### Computed band gap, Debye temperature and Poisson's ratio in crystals of space group Pm that contain arsenic

This table holds the band gap, Debye temperature and Poisson's ratio of 10 crystals of space group Pm that contain arsenic. All values were computed in the unnamed code at the PBE level.

| crystal | band gap (eV) | elastic Debye temperature (K) | Poisson's ratio |
|---|---|---|---|
| Ga4Sb2AsP | 0.00 | 292 | 0.24 |
| AlInBiAs | 0.00 | 206 | 0.28 |
| Al4SbAsP2 | 0.66 | 403 | 0.26 |
| Zr2AsP3S12 | 1.28 | 226 | 0.26 |
| Al3In3SbAs2P3 | 0.00 | 309 | 0.27 |
| In6SbAs5 | 0.00 | 223 | 0.28 |
| AlGa2As2P | 0.99 | 373 | 0.24 |
| Zr2As3PS12 | 0.94 | 187 | 0.28 |
| Al3SbAs2 | 0.90 | 342 | 0.25 |
| ZrAsPS6 | 1.18 | 206 | 0.27 |

There is no clear connection here between the Poisson's ratio and the band gap. The 3 crystals that contain indium have a mean band gap of 0.00 eV, the others one of 0.85 eV.